**Maximum atomic spin moment and basal-plane Drude plasma energy across crystals of two elements, calculated values**

The maximum atomic spin moment and basal-plane Drude plasma energy of 6 crystals of two elements are tabulated below. I obtained them from calculations with PBE, carried out in GPAW.

```
crystal            max. spin moment of an atom (μB)  basal-plane Drude plasma energy (eV)
FePt (P4/mmm)                                 2.907                                   6.7
Co2Cu (CdI2 type)                             1.679                                   6.5
FePd (P4/mmm)                                 2.933                                   6.5
CoCu (P4/mmm)                                 1.722                                   6.3
NiCu (WC type)                                0.201                                   5.7
TiGa2 (P6/mmm)                                0.297                                   3.7
```

Maximum atomic spin moment and basal-plane Drude plasma energy broadly move together. Most crystals with a larger maximum atomic spin moment also have a higher basal-plane Drude plasma energy. One exception is FePd: its maximum atomic spin moment is larger than that of FePt (2.933 μB against 2.907 μB), yet its basal-plane Drude plasma energy is lower (6.5 eV against 6.7 eV). No crystal in the table exceeds FePt in basal-plane Drude plasma energy (6.7 eV), and none falls below TiGa2 (3.7 eV).